**Point defects in crystals that contain nitrogen and their computed maximum atomic spin moment and maximum gap near the Fermi level**

The table below lists maximum atomic spin moment and maximum gap near the Fermi level for 10 point defects in crystals that contain nitrogen, all calculated with HSE03 in VASP 6.6.1. For the structures, we relied on a prior relaxation with PBE.

```
crystal    crystal structure                                                                               defect  max. spin moment of an atom (μB)  max. gap near the Fermi level (eV)
Si5GeN8                 R-3m                                           Si vacancy (6-fold site), cell of 27 atoms                             0.486                               0.335
Al4PN3                    Pm  Al vacancy (site 4 of 4), +1.5% biaxial strain in the (001) plane, cell of 31 atoms                             0.468                               0.670
ZnSiN2                   R3m                                                            C-doped, cell of 28 atoms                             0.250                               0.776
AlBN2                      –                                     N vacancy (next to 2 B), sheet, cell of 31 atoms                             0.169                               1.620
Li4ZnH3N3               Imm2                                                                              16.7% C                             0.374                               1.692
Si3Ge3N8                  R3                                                         Si vacancy, cell of 27 atoms                             0.566                               1.774
BaSi6N8                 Imm2                                                            C-doped, cell of 30 atoms                             0.356                               1.802
ScAl2N3                P-3m1                                                            C-doped, cell of 36 atoms                             0.311                               2.491
Si3N4                  I-43d                                                         Si vacancy, cell of 27 atoms                             0.522                               3.103
AlN              zinc blende                                                           Cd-doped, cell of 54 atoms                             0.140                               3.396
```

Looking at the maximum gap near the Fermi level, Cd-doped AlN sits at the top with 3.396 eV, while the Si vacancy in Si5GeN8 is at the bottom with 0.335 eV. For these crystals, the maximum gap near the Fermi level does not follow the maximum atomic spin moment in any consistent way.